This entry collects calculated values of the shear modulus, Poisson's ratio and effective electron mass for 9 crystals that contain tungsten. All calculations were carried out in the unnamed code at the PBE+D3(BJ) level.

\begin{tabular}{lrrrr}
\hline
crystal & structure & shear modulus (GPa) & Poisson's ratio & electron mass (mₑ) \\
\hline
Ta2W2O11 & R-3m & 25.89 & 0.287 & 0.703 \\
Ta2WMoO11 & R3m & 27.33 & 0.271 & 0.721 \\
WMoO4 & P-3m1 & 58.21 & 0.268 & 0.647 \\
WMoO4 & P-6m2 & 58.07 & 0.268 & 0.648 \\
WMoSe2S2 & P3m1 & 45.82 & 0.199 & 0.631 \\
WSeS & P-3m1 & 46.47 & 0.197 & 0.498 \\
W2Te3Se & P-3m1 & 42.69 & 0.174 & 0.520 \\
W2Te3Se & P-6m2 & 43.08 & 0.173 & 0.449 \\
WMoTe4 & P-6m2 & 40.71 & 0.172 & 0.419 \\
\hline
\end{tabular}

The effective electron mass ranges from 0.419 mₑ for WMoTe4 to 0.721 mₑ for Ta2WMoO11. For most pairs of crystals in the table, the one with the higher Poisson's ratio also has the larger effective electron mass. Ta2W2O11 and Ta2WMoO11 illustrate that the relation is not strict: Ta2W2O11 has the higher Poisson's ratio of the two (0.287 against 0.271), yet the smaller effective electron mass (0.703 mₑ against 0.721 mₑ). With almost equal Poisson's ratio, namely 0.199 for WMoSe2S2 and 0.197 for WSeS, the two crystals nevertheless show a clear difference in effective electron mass: 0.631 mₑ and 0.498 mₑ. Averaged over the 3 crystals that contain tellurium, the effective electron mass is 0.463 mₑ. For the others it is 0.641 mₑ.